For 12 films with (110) faces, surface energy and work function were calculated with PBEsol using VASP 6.6.1. The results are listed below.

| crystal | crystal structure | film | surface energy (J/m²) | work function (eV) |
|---|---|---|---|---|
| W(110) | bcc | 11.2 Å | 3.6 | 4.86 |
| Fe4CoPt5(110) | P4/mmm | 5.7 Å | 2.6 | 5.13 |
| Nb(110) | bcc | 13.9 Å | 2.3 | 4.63 |
| AlCoCu(110) | I4mm | 8.0 Å | 2.0 | 4.77 |
| AlIr(110) | CsCl type | 19.0 Å | 2.0 | 5.08 |
| NiMoSi(110) | half-Heusler | 7.8 Å | 2.0 | 4.79 |
| Hf(110) | fcc | 4.7 Å | 1.9 | 3.52 |
| ZrTi2CN2(110) | I4/mmm | 4.4 Å | 1.5 | 2.76 |
| AlNiCuAg(110) | P4mm | 6.2 Å | 1.5 | 4.61 |
| LaPtGe(110) | I4_1md | 7.5 Å | 1.1 | 3.60 |
| MgCuSn(110) | half-Heusler | 8.7 Å | 1.0 | 4.32 |
| NaPb(110) | P4/mmm | 11.9 Å | 0.4 | 3.18 |

Work function generally follows surface energy: crystals whose surface energy is higher mostly have a larger work function. ZrTi2CN2(110) and MgCuSn(110) run against this tendency. ZrTi2CN2(110) has the higher surface energy, 1.5 J/m² against 1.0 J/m², yet its work function is smaller: 2.76 eV against 4.32 eV. The largest work function in the table belongs to Fe4CoPt5(110) at 5.13 eV, the smallest to ZrTi2CN2(110) at 2.76 eV.